Calculated maximum atomic spin moment and minimum direct gap of crystals that contain manganese

The table lists the maximum atomic spin moment and minimum direct gap of 16 crystals that contain manganese, calculated with HSE06 in VASP 6.6.1. The geometries used here come from an earlier relaxation with r2SCAN.

| crystal | max. spin moment of an atom (μB) | minimum direct gap (eV) |
|---|---|---|
| MnPbSbF (P4/nmm) | 4.27 | 0.81 |
| RbMnBi (P4/nmm) | 4.42 | 1.06 |
| NaMnBi (P4/nmm) | 4.34 | 1.11 |
| CsMnBi (P4/nmm) | 4.43 | 1.17 |
| KMnBi (P4/nmm) | 4.40 | 1.18 |
| MnNF (Pmn2_1) | 2.85 | 1.37 |
| BaMnSbF (P4/nmm) | 4.33 | 1.66 |
| MnSnO3 (R-3) | 4.57 | 2.45 |
| MnHO2 (P2_1/c) | 3.76 | 3.34 |
| TiMnO3 (R-3) | 4.53 | 3.46 |
| MnGeO3 (R-3) | 4.56 | 3.65 |
| CsMnI3 (P6_3/mmc) | 4.52 | 3.96 |
| ZrMnO3 (R-3) | 4.57 | 4.58 |
| ZrMnO3 (R3c) | 4.53 | 4.62 |
| MnCO3 (R-3c) | 4.61 | 5.45 |
| MnSiO3 (R-3) | 4.55 | 5.45 |

The maximum atomic spin moment ranges from 2.85 μB for MnNF to 4.61 μB for MnCO3. On the whole, the maximum atomic spin moment increases with the minimum direct gap, though the trend admits exceptions. Take MnHO2 and RbMnBi. The minimum direct gap of MnHO2 is larger, 3.34 eV against 1.06 eV, but its maximum atomic spin moment, 3.76 μB, is smaller than that of RbMnBi, 4.42 μB. Replacing one element by the heavier members of its group raises the maximum atomic spin moment at every step: NaMnBi 4.34 μB, KMnBi 4.40 μB, RbMnBi 4.42 μB, CsMnBi 4.43 μB.